The table lists the work function and density of states near the Fermi level of 8 films with (0001) faces, calculated with PBEsol in PySCF 2.15.1. Structural relaxation was done separately, with PBE.

| crystal | crystal structure | film | work function (eV) | DOS within 0.2 eV of the Fermi level (states/eV per atom) |
|---|---|---|---|---|
| NiIr2(0001) | – | 13 Å, Ir at the surface | 5.84 | 1.448 |
| NiPdIr(0001) | – | 13 Å, Pd at the surface | 5.15 | 1.435 |
| PtRu(0001) | – | 9 Å, Pt at the surface | 5.69 | 0.978 |
| W3Mo(0001) | R-3m | 5.5 Å | 4.24 | 0.952 |
| Ru(0001) | hcp | 6.4 Å | 5.25 | 0.932 |
| TaSi2(0001) | P6_222 | 8.8 Å | 4.53 | 0.785 |
| GaInP2(0001) | – | 13 Å, In at the surface | 4.89 | 0.546 |
| LiAg2(0001) | P-3m1 | 20.5 Å | 4.13 | 0.280 |

Crystals with a larger work function mostly have a higher density of states near the Fermi level as well. An exception: the work function of GaInP2(0001) is larger than that of W3Mo(0001) (4.89 eV against 4.24 eV), but its density of states near the Fermi level is lower (0.546 states/eV per atom against 0.952 states/eV per atom).